Calculated Young's modulus and maximum zone-centre phonon frequency without LO shift for crystals that contain cadmium

MACE calculations at the MACE-MPA-0 level gave the Young's modulus and maximum zone-centre phonon frequency without LO shift of the 10 crystals that contain cadmium listed here.

```
crystal,structure,Young's modulus (GPa),"max. phonon at Γ, no LO shift (cm⁻¹)"
Cd3TeSeS,Imm2,37,229.19
NaCdAgSiS4,I-4,38,467.30
LiCdH2,P4/mmm,38,1065.06
GaCd2CuSe4,Cm,41,212.03
MgZn2CdTe4,P3m1,42,247.56
Mn5CdS6,C2/m,55,264.75
Mg2Zn2CdS5,Imm2,60,370.33
In2Cd3O6,R3m,71,537.11
Zn4CdS5,I-4m2,72,307.97
Ba2CdHgO4,Pmn2_1,73,434.68
```

No clear trend links maximum zone-centre phonon frequency without LO shift and Young's modulus across these crystals. The maximum zone-centre phonon frequency without LO shift is highest for LiCdH2 (1065.06 cm⁻¹) and lowest for GaCd2CuSe4 (212.03 cm⁻¹).